**Calculated volume per atom and density for crystals that contain nitrogen**

The table lists 8 crystals that contain nitrogen together with their volume per atom and density, as calculated with PBE in the unnamed plane-wave code. The mean atomic mass in the table follows from the formula alone, so no calculation was needed for it.

| crystal | structure | volume per atom (Å³) | mean atomic mass (u) | density (g/cm³) |
|---|---|---|---|---|
| Si4N | P-6m2 | 19.0 | 25 | 2.2 |
| Si4BN3 | Pmn2_1 | 13.4 | 21 | 2.6 |
| ScAl3N4 | Cmc2_1 | 11.5 | 23 | 3.3 |
| C2N | P-1 | 6.3 | 13 | 3.3 |
| CsOsC3N3 | Fm-3m | 17.8 | 50 | 4.7 |
| Ge3BiN | Pm-3m | 19.4 | 88 | 7.6 |
| Mo4N | P-43m | 14.9 | 80 | 8.9 |
| ZrTaN | P4/nmm | 14.6 | 95 | 10.8 |

Of the crystals in the table, ZrTaN has the highest density, at 10.8 g/cm³, and Si4N the lowest, at 2.2 g/cm³. Where the mean atomic mass is higher, the density is usually higher too. The trend does not hold for Si4N compared with C2N. With 25 u against 13 u, Si4N has the higher mean atomic mass, but its density of 2.2 g/cm³ is lower than that of C2N, which is 3.3 g/cm³. Why is Si4N less dense than C2N when its atoms are heavier? They are spread out more, at 19.0 Å³ per atom compared with 6.3 Å³. Density is mean atomic mass over volume per atom, so the larger volume settles it.